### Progress table: formation energy, effective electron mass and electronic permittivity of crystals of space group C2

This report covers 7 crystals of space group C2. For each of them I calculated the formation energy, effective electron mass and electronic permittivity with PBEsol in the unnamed plane-wave code, and the table gives the values.

| crystal | formation energy (eV/atom) | electron mass (mₑ) | electronic relative permittivity |
|---|---|---|---|
| Li2ZnSiSe2S2 | −0.9135 | 0.23 | 5.35 |
| GeSn3S8 | −0.3309 | 0.32 | 5.95 |
| SiGeSn2O8 | −1.7921 | 0.47 | 3.09 |
| Ga3As2PO12 | −1.7450 | 0.49 | 3.02 |
| Si3SnO8 | −2.4663 | 0.75 | 2.54 |
| Li2Nb2N3F3 | −1.8472 | 1.47 | 7.65 |
| Na3LiNb4O12 | −2.5306 | 3.36 | 3.91 |

Broadly, a crystal with a higher formation energy has a smaller effective electron mass in these results. I note an exception in GeSn3S8 compared with Li2ZnSiSe2S2: its formation energy is higher (−0.3309 eV/atom versus −0.9135 eV/atom), while its effective electron mass is larger (0.32 mₑ versus 0.23 mₑ). I split the table: the mean formation energy is −2.1335 eV/atom for the 4 crystals that contain oxygen and −1.0305 eV/atom for the remaining ones. GeSn3S8 comes out with the highest formation energy in the table, −0.3309 eV/atom, while the lowest formation energy, −2.5306 eV/atom, belongs to Na3LiNb4O12.